The table lists the density and volume per atom of 16 crystals that contain antimony, calculated with optB88-vdW in CP2K. The values of mean atomic mass were taken from the formulas and were not part of the computed results.

| crystal | structure | mean atomic mass (u) | density (g/cm³) | volume per atom (Å³) |
|---|---|---|---|---|
| Al6GaSbAs6 | R3m | 57.35 | 3.878 | 24.56 |
| Ge3Sb4 | Fd-3m | 100.70 | 5.455 | 30.66 |
| B4Sb2PN | R3m | 41.47 | 4.919 | 14.00 |
| GaIn3SbAs2P | Pm | 89.60 | 5.082 | 29.27 |
| GeSb2Te2S2 | R3m | 90.78 | 5.374 | 28.05 |
| GeSb2S4 | I-4m2 | 63.48 | 4.323 | 24.38 |
| CoSb3 | Im-3 | 106.05 | 7.149 | 24.64 |
| AlGa4SbAs4 | Cm | 72.73 | 4.796 | 25.18 |
| In8SbAs6P | Cm | 95.05 | 5.191 | 30.41 |
| Ge2BiSbS5 | R3m | 70.70 | 4.752 | 24.70 |
| AlInSbN | P3m1 | 69.39 | 5.124 | 22.49 |
| Sr2Ti2Sb2OF2 | I4/mmm | 63.17 | 5.245 | 20.00 |
| Sb2S3 | R-3m | 67.94 | 4.484 | 25.16 |
| Ca3SbN | Pm-3m | 51.20 | 3.703 | 22.96 |
| GaSb2 | Pa-3 | 104.41 | 6.104 | 28.40 |
| SrSn2Sb2 | P-3m1 | 113.71 | 5.281 | 35.76 |

A tendency was seen for the mean atomic mass to be higher in crystals with a larger volume per atom. Compared with CoSb3, GaIn3SbAs2P had a larger volume per atom (29.27 Å³ against 24.64 Å³) but a lower mean atomic mass (89.60 u against 106.05 u), contrary to the trend.

A further exception was found for Al6GaSbAs6 and AlInSbN. Although the volume per atom of Al6GaSbAs6 was larger (24.56 Å³ vs. 22.49 Å³), its mean atomic mass of 57.35 u was lower than the 69.39 u of AlInSbN. A similar volume per atom did not imply a similar mean atomic mass: GeSb2S4 (24.38 Å³) and CoSb3 (24.64 Å³) had values of mean atomic mass of 63.48 u and 106.05 u, respectively.